### Crystals of three elements: band gap and effective electron mass

The table below lists the calculated band gap and effective electron mass of 11 crystals of three elements. All values were obtained with TASK in VASP. Before these calculations, all structures were relaxed with PBEsol.

```
crystal               band gap (eV)  electron mass (mₑ)
GaAuS2 (I-42d)                0.908                 0.1
LiAgS (half-Heusler)          1.771                 0.2
AgGaS2 (I-42d)                2.297                 0.2
GaCuS2 (I-42d)                1.930                 0.2
B3AsP2 (Pmm2)                 1.363                 0.3
Tl3SbSe3 (R3m)                1.868                 0.4
RbNbS3 (Amm2)                 0.471                 0.4
KTlO (C2/m)                   2.761                 0.5
NaGaS2 (I-42d)                4.620                 0.6
Tl3BiSe3 (R3m)                1.554                 0.6
CsNbS3 (Amm2)                 1.665                 1.0
```

Comparing the effective electron mass with the band gap across the table reveals no consistent pattern. The largest band gap in the table belongs to NaGaS2, at 4.620 eV, and the smallest to RbNbS3, at 0.471 eV.